# Mean nearest-neighbour distance, minimum direct gap and density of crystals of space group R3m that contain selenium, calculated values

For this sheet I ran r2SCAN calculations in VASP 6.6.1 on 14 crystals of space group R3m that contain selenium. The table gives the resulting mean nearest-neighbour distance, minimum direct gap and density. The mean atomic mass is not a result of my calculations. It follows directly from the formula.

\begin{tabular}{lrrrr}
\hline
crystal & mean atomic mass (u) & mean nearest-neighbour distance (Å) & minimum direct gap (eV) & density (g/cm³) \\
\hline
Cd2SnPb2Se5 & 115.28 & 2.955 & 0.63 & 7.3 \\
ZnHgSe2 & 105.98 & 2.510 & 0.22 & 6.8 \\
Zn2Hg2SeS3 & 88.39 & 2.439 & 0.57 & 6.2 \\
GeSn3Se4 & 93.08 & 2.730 & 0.23 & 5.7 \\
Cd5Te3Se2 & 110.28 & 2.731 & 0.66 & 5.6 \\
GaCdSbSe & 95.72 & 2.566 & 0.56 & 5.5 \\
Sn4Se3S5 & 72.67 & 2.614 & 0.99 & 4.8 \\
NaAsSe2 & 63.96 & 2.790 & 1.51 & 4.6 \\
KNbSe3 & 73.78 & 2.631 & 0.85 & 4.4 \\
Mg2Zn3Se4S & 59.27 & 2.440 & 2.27 & 4.2 \\
RbSe3Br & 80.46 & 2.736 & 1.31 & 3.6 \\
MgSe & 51.64 & 2.571 & 3.35 & 3.3 \\
Mg8Se5S3 & 42.84 & 2.502 & 3.35 & 2.9 \\
NaAlSeS & 40.25 & 2.334 & 1.46 & 2.6 \\
\hline
\end{tabular}

I find the highest density for Cd2SnPb2Se5 (7.3 g/cm³) and the lowest for NaAlSeS (2.6 g/cm³). Crystals with a higher mean atomic mass mostly have a higher density as well.

The tendency does not hold for RbSe3Br and NaAsSe2: although the mean atomic mass of RbSe3Br (80.46 u) is higher than that of NaAsSe2 (63.96 u), the density of RbSe3Br (3.6 g/cm³) is lower than that of NaAsSe2 (4.6 g/cm³). Density is mean atomic mass over volume per atom. The mean mass is higher for RbSe3Br, but its volume per atom of 36.6 Å³ exceeds the 23.3 Å³ of NaAsSe2 by enough to make RbSe3Br less dense. Comparing Cd5Te3Se2 with Zn2Hg2SeS3 gives another exception: although Cd5Te3Se2 has the higher mean atomic mass, 110.28 u against 88.39 u, its density (5.6 g/cm³) is lower than that of Zn2Hg2SeS3 (6.2 g/cm³). I find Cd5Te3Se2 less dense than Zn2Hg2SeS3 despite its heavier atoms. This follows from the room each atom occupies, 32.7 Å³ in Cd5Te3Se2 against 23.5 Å³ in Zn2Hg2SeS3. Averaged over the 3 crystals that contain magnesium, the density is 3.5 g/cm³. The remaining crystals average 5.2 g/cm³.